Calculated formation energy and band gap of crystals of space group P3m1 that contain oxygen

Here we consider 17 crystals of space group P3m1 that contain oxygen and report their formation energy and band gap, which were calculated at the r2SCAN level with GPAW. Unlike the other columns, the mean atomic mass is fixed by the formula and needs no calculation.

| crystal | formation energy (eV/atom) | band gap (eV) | mean atomic mass (u) |
|---|---|---|---|
| MgCu3O4 | -1.0426 | 0.0 | 34.87 |
| ScCdCuO3 | -1.8983 | 0.0 | 44.82 |
| InCdCuO3 | -1.0774 | 0.0 | 56.46 |
| Zn2CuO3 | -1.2305 | 0.0 | 40.38 |
| AlCuO2 | -1.7765 | 0.0 | 30.63 |
| AlAuO2 | -1.4524 | 0.0 | 63.99 |
| Zn7CdO8 | -1.5523 | 0.6 | 43.63 |
| CaZn5O6 | -1.8024 | 1.2 | 38.58 |
| Mg3Zn2CdO6 | -2.1278 | 1.4 | 34.34 |
| CaZn2O3 | -1.9785 | 1.6 | 36.47 |
| LaAlO3 | -2.9537 | 2.8 | 42.78 |
| Zr2HfPb3O9 | -2.7355 | 3.5 | 75.10 |
| Si3SnO8 | -2.4620 | 4.0 | 27.58 |
| Y3ScO6 | -3.7942 | 4.1 | 40.77 |
| TiSi3O8 | -2.9465 | 4.7 | 21.68 |
| ZrSi2GeO8 | -2.6354 | 4.8 | 29.00 |
| HfSi3O8 | -2.9798 | 5.1 | 32.56 |

- In most cases, a crystal with a higher formation energy than another has a smaller band gap.
- An example of an exception is provided by Zn7CdO8 and ScCdCuO3. The formation energy is higher for Zn7CdO8 (-1.5523 eV/atom) than for ScCdCuO3 (-1.8983 eV/atom), but the band gap is larger for Zn7CdO8, at 0.6 eV against 0.0 eV.
- ZrSi2GeO8 and LaAlO3 form one more exception. The formation energy is higher for ZrSi2GeO8 (-2.6354 eV/atom) than for LaAlO3 (-2.9537 eV/atom), whereas the band gap of ZrSi2GeO8 is larger, with 4.8 eV against 2.8 eV for LaAlO3.
- The 4 crystals that contain silicon have a mean band gap of 4.7 eV, compared with 1.2 eV for the rest.